**A table of crystals that contain tin: density and volume per atom**

Using LDA in VASP, we calculated the density and volume per atom of 12 crystals that contain tin, and the results are collected in the table below. The mean atomic mass in the table is not a calculated result, but follows directly from each formula.

```json
[
  {"crystal": "HfSnO4 (Pm)", "mean atomic mass (u)": 60.20, "density (g/cm³)": 9.170, "volume per atom (Å³)": 10.9},
  {"crystal": "Li2AgAuSn2 (P-6m2)", "mean atomic mass (u)": 92.69, "density (g/cm³)": 8.344, "volume per atom (Å³)": 18.4},
  {"crystal": "Si6GeSn2C7 (P3m1)", "mean atomic mass (u)": 35.16, "density (g/cm³)": 4.636, "volume per atom (Å³)": 12.6},
  {"crystal": "CaSnO3 (Pnma)", "mean atomic mass (u)": 41.36, "density (g/cm³)": 5.700, "volume per atom (Å³)": 12.0},
  {"crystal": "Ba2TiSnO6 (P4mm)", "mean atomic mass (u)": 53.72, "density (g/cm³)": 6.786, "volume per atom (Å³)": 13.1},
  {"crystal": "Ti2Fe4SnC (P4/mmm)", "mean atomic mass (u)": 56.23, "density (g/cm³)": 8.373, "volume per atom (Å³)": 11.2},
  {"crystal": "Si2GeSn (P3m1)", "mean atomic mass (u)": 61.88, "density (g/cm³)": 4.368, "volume per atom (Å³)": 23.5},
  {"crystal": "Sr2ZrSnS2O4 (I4/m)", "mean atomic mass (u)": 51.33, "density (g/cm³)": 5.228, "volume per atom (Å³)": 16.3},
  {"crystal": "GeSnTe2 (R3m)", "mean atomic mass (u)": 111.63, "density (g/cm³)": 6.653, "volume per atom (Å³)": 27.9},
  {"crystal": "PtSnSe2S2 (Pm)", "mean atomic mass (u)": 89.31, "density (g/cm³)": 7.218, "volume per atom (Å³)": 20.5},
  {"crystal": "SiGe6Sn5 (P31m)", "mean atomic mass (u)": 88.12, "density (g/cm³)": 5.470, "volume per atom (Å³)": 26.8},
  {"crystal": "Si7GeSnC7 (P3m1)", "mean atomic mass (u)": 29.50, "density (g/cm³)": 4.133, "volume per atom (Å³)": 11.9}
]
```

A larger volume per atom tends to go with a higher mean atomic mass in this table. The comparison of Si6GeSn2C7 with HfSnO4 goes against the trend. With 12.6 Å³ to 10.9 Å³, Si6GeSn2C7 has the larger volume per atom, but with 35.16 u to 60.20 u, its mean atomic mass is the lower of the two. Among the 3 crystals that contain carbon, the mean volume per atom comes to 11.9 Å³, whereas the other crystals average 18.8 Å³. GeSnTe2 has the largest volume per atom in the table, 27.9 Å³, and HfSnO4 the smallest volume per atom, 10.9 Å³.